## Calculated densities of states near the Fermi level of crystals that contain sodium

The table below holds 10 crystals that contain sodium. Its columns give the densities of states near the Fermi level. The values come from calculations with r2SCAN in VASP 6.6.1. Before these calculations, all structures had been relaxed with PBE. Note the difference in origin: the mean atomic mass is set by the formula, while the other values are calculated.

```
crystal      structure  mean atomic mass (u)  DOS within 0.2 eV of the Fermi level (states/eV per atom)
KNaCo4Se4         C2/m                  61.4                                                        0.4
Na4PtO4           I4/m                  39.0                                                        1.0
NaSbP2           Fd-3m                  51.7                                                        0.9
NaFeAs          P4/nmm                  51.3                                                        0.7
NaLaRu2O6       P4/mmm                  46.0                                                        0.7
NaPb2S6I         Fm-3m                  75.7                                                        0.7
Na2Ta2P3Cl3       Amm2                  60.7                                                        0.3
NaSn2As2          R-3m                  82.1                                                        0.3
NaLaAl2Ge2        Pmm2                  60.2                                                        0.3
NaLaHf2Te6        Amm2                 128.4                                                        0.1
```

- Of all crystals in the table, Na4PtO4 has the highest density of states near the Fermi level, at 1.0 states/eV per atom. The lowest density of states near the Fermi level belongs to NaLaHf2Te6, at 0.1 states/eV per atom.
- Crystals with a higher mean atomic mass mostly have a lower density of states near the Fermi level. This is a tendency, not a strict rule.
- An exception appears with NaPb2S6I and NaLaAl2Ge2. Of the two, NaPb2S6I has the higher mean atomic mass: 75.7 u versus 60.2 u. Its density of states near the Fermi level, however, is higher: 0.7 states/eV per atom versus 0.3 states/eV per atom.

These results do not tell us which crystals can be made. Some of the crystals exist only on paper.